For this exercise I calculated the effective hole mass and density of 7 crystals that contain tin with LAK, running VASP, and collected the results in the table below. The mean atomic mass column is taken from the formula, not from the calculations.

| crystal | structure | hole mass (mₑ) | density (g/cm³) | mean atomic mass (u) |
|---|---|---|---|---|
| CsSnP | P6_3mc | 0.48 | 4.41 | 94.20 |
| Si2GeSnO8 | Cmm2 | 1.46 | 5.58 | 31.29 |
| KYSn2O6 | Amm2 | 1.65 | 5.74 | 46.14 |
| GeSnO3 | Amm2 | 1.47 | 5.86 | 47.87 |
| HfTiSn2O6 | Amm2 | 0.55 | 6.69 | 55.98 |
| SnO2 | rutile | 1.46 | 6.77 | 50.24 |
| HfGe2SnO8 | Cmm2 | 1.71 | 7.18 | 47.54 |

A higher mean atomic mass tends to come with a smaller effective hole mass here, although the pattern is not strict. Compare HfGe2SnO8 with Si2GeSnO8: with mean atomic mass values of 47.54 u and 31.29 u, the mean atomic mass of HfGe2SnO8 is higher. Its effective hole mass, however, is larger, at 1.71 mₑ against 1.46 mₑ. Of all entries, HfGe2SnO8 has the largest effective hole mass, at 1.71 mₑ, and CsSnP the smallest, at 0.48 mₑ.